A comparison of density of states near the Fermi level, mean nearest-neighbour distance and degree of spin polarisation near the Fermi level among crystals of space group I4/mmm

The density of states near the Fermi level, mean nearest-neighbour distance and degree of spin polarisation near the Fermi level shown below for 8 crystals of space group I4/mmm were calculated with LDA, with every run done in VASP.

| crystal | DOS within 0.2 eV of the Fermi level (states/eV per atom) | mean nearest-neighbour distance (Å) | degree of spin polarisation (%) |
|---|---|---|---|
| Nd2CuO4 | 2.676 | 2.13 | 97 |
| SmGa2Pd2 | 2.421 | 2.61 | 78 |
| Pr2CuO4 | 2.412 | 2.14 | 97 |
| Co | 1.421 | 2.37 | 77 |
| Fe3Co4Pt | 0.921 | 2.40 | 34 |
| Fe3Ni4Pt | 0.909 | 2.46 | 44 |
| Fe3Pd4Pt | 0.868 | 2.61 | 53 |
| ZrCr4N5 | 0.840 | 1.96 | 27 |

Sorting the table by degree of spin polarisation near the Fermi level shows the density of states near the Fermi level mostly increasing along with it. Fe3Pd4Pt goes against the trend when set beside Fe3Co4Pt. Its degree of spin polarisation near the Fermi level is higher, 53 % against 34 %, while its density of states near the Fermi level is lower, 0.868 states/eV per atom against 0.921 states/eV per atom. With almost equal degree of spin polarisation near the Fermi level, 78 % for SmGa2Pd2 and 77 % for Co, the two crystals still differ clearly in density of states near the Fermi level: 2.421 states/eV per atom and 1.421 states/eV per atom.